For 9 crystals of space group I-4m2 I calculated the volume per atom and elastic constant C11 with MACE-MPA-0, using MACE, and the following table sets out the results.

```
crystal    volume per atom (Å³)  C11 (GPa)
SiGeO4                      9.8      355.3
LuTaO4                     14.5      327.1
ZrHfO4                     14.6      279.0
TaAl2Ir                    15.3      267.2
AlCu2Pt                    13.3      210.3
Si2Ge                      21.3      147.5
AlNiAu                     17.0      145.6
BaCoPdAs2                  21.8      102.1
Cd3Se2S                    28.9       65.0
```

As a rough rule, the larger the volume per atom, the lower the elastic constant C11, with some exceptions. I would point to ZrHfO4 and AlCu2Pt as a case that goes against this. Although ZrHfO4 has the larger volume per atom (14.6 Å³, compared with 13.3 Å³), its elastic constant C11 (279.0 GPa) is higher than that of AlCu2Pt (210.3 GPa).